The distance to the site's neighbours and density of states near the Fermi level of the 8 point defects in crystals that contain bismuth in the following table are calculated values, obtained with r2SCAN as implemented in VASP.

| crystal | crystal structure | defect | mean distance to neighbours (Å) | DOS within 0.4 eV of the Fermi level (states/eV per atom) |
|---|---|---|---|---|
| LuBi | rock salt | 25% Si | 3.0456 | 0.31 |
| In2Au2BiSb | P-4m2 | 12.5% Sn | 2.8627 | 0.39 |
| PtBi2 | P31m | Sb-doped, cell of 27 atoms | 2.6400 | 0.39 |
| Ni3Sn3Bi | Cm | 16.7% Cu | 2.7354 | 0.41 |
| LaTi2BiO6 | R32 | N-doped, cell of 30 atoms | 1.9501 | 0.43 |
| PdBi | NiAs type | 6.25% Sb | 2.7574 | 0.46 |
| Bi2SbSe3 | P-3m1 | Pb-doped, cell of 24 atoms | 3.1085 | 0.51 |
| Rh2Bi | antifluorite | Al-doped, cell of 24 atoms | 2.5101 | 0.61 |

At one end of the range stands Al-doped Rh2Bi, whose density of states near the Fermi level of 0.61 states/eV per atom is the highest in the table, and at the other end LuBi with 25% Si, with 0.31 states/eV per atom. No evident connection between the density of states near the Fermi level and the distance to the site's neighbours emerges from these data.